## Calculated densities of states near the Fermi level of crystals that contain ruthenium

Listed below are 17 crystals that contain ruthenium together with their densities of states near the Fermi level. These values were obtained from calculations with WC performed in FLEUR. Structural relaxation had been carried out separately, with PBEsol, prior to these calculations. Unlike the other columns, the mean atomic mass was derived from the formula of each crystal rather than calculated.

| crystal | DOS within 0.2 eV of the Fermi level (states/eV per atom) | mean atomic mass (u) |
|---|---|---|
| NiRu (R-3m) | 1.335 | 80 |
| Ti2NbRu3 (P4/mmm) | 0.547 | 82 |
| ZrRuSi2 (Pmc2_1) | 0.470 | 62 |
| Sr2HfRuO6 (I4/m) | 0.265 | 55 |
| TaNbCo2Ru2 (Imm2) | 1.335 | 99 |
| NbNiRuSi2 (I-4m2) | 0.546 | 62 |
| NbRuN2 (Pmm2) | 0.498 | 55 |
| Co2RuSi3 (P4/mmm) | 0.517 | 51 |
| ZrRuN2 (P-6m2) | 0.680 | 55 |
| LaRu2Ge2 (I4/mmm) | 0.464 | 97 |
| AlCu2Ru (P-3m1) | 0.806 | 64 |
| NbAlRu2 (Heusler) | 0.079 | 81 |
| FeRu2Si (Heusler) | 0.725 | 72 |
| RuO2 (rutile) | 0.563 | 44 |
| SrRu2As2 (I4/mmm) | 0.337 | 88 |
| Ru2MoB4 (Immm) | 0.473 | 49 |
| CoNiPtRu (Pmmm) | 1.601 | 103 |

For these crystals, the mean atomic mass was not a useful guide to the density of states near the Fermi level, as the two showed no clear relation. For NiRu and NbAlRu2, the mean atomic mass nearly coincided (80 u against 81 u), but the density of states near the Fermi level did not (1.335 states/eV per atom against 0.079 states/eV per atom).